The table lists the volume per atom and density of 12 crystals of space group P3m1, calculated with PBEsol in SIESTA. The column of mean atomic mass is obtained directly from the composition. These results do not establish that every crystal listed can be made. Some of the crystals exist only on paper.

```
crystal,mean atomic mass (u),volume per atom (Å³),density (g/cm³)
In2Au2Bi,166.51,24.320,11.37
La2InAu2Ge,143.20,24.209,9.82
Zn4Hg4Te5S3,112.38,28.211,6.61
In3AsN2,74.57,19.550,6.33
ZnCuTe2,96.03,26.817,5.95
MgCd3O4,53.19,15.306,5.77
MnZn5O6,39.82,11.983,5.52
Ge7Sn,78.39,24.828,5.24
Li6In5Cd,60.68,19.233,5.24
MgZn5O6,37.27,11.813,5.24
W2SiGeO8,49.70,22.593,3.65
TiSiC2,24.99,11.598,3.58
```

- The density ranges from 3.58 g/cm³ for TiSiC2 to 11.37 g/cm³ for In2Au2Bi.
- The table shows a broad positive relation between density and mean atomic mass: a higher density usually accompanies a higher mean atomic mass.
- An exception is MgCd3O4: its density is higher than that of Ge7Sn (5.77 g/cm³ against 5.24 g/cm³), yet its mean atomic mass is lower (53.19 u against 78.39 u).
- Volume per atom: 24.828 Å³ for Ge7Sn, 15.306 Å³ for MgCd3O4. The larger space taken by each atom accounts for the lower density of Ge7Sn, despite its heavier atoms.
- MnZn5O6 and Li6In5Cd also depart from the tendency. MnZn5O6 has the higher density (5.52 g/cm³ against 5.24 g/cm³), but its mean atomic mass, 39.82 u, is lower than that of Li6In5Cd, 60.68 u.
- The atoms of Li6In5Cd take up more room than those of MnZn5O6, at 19.233 Å³ against 11.983 Å³ per atom. For this reason Li6In5Cd is the less dense of the two, even though its atoms are heavier.
- Crystals that contain indium (4 in the table) average 8.19 g/cm³ in density, against 5.20 g/cm³ for the others.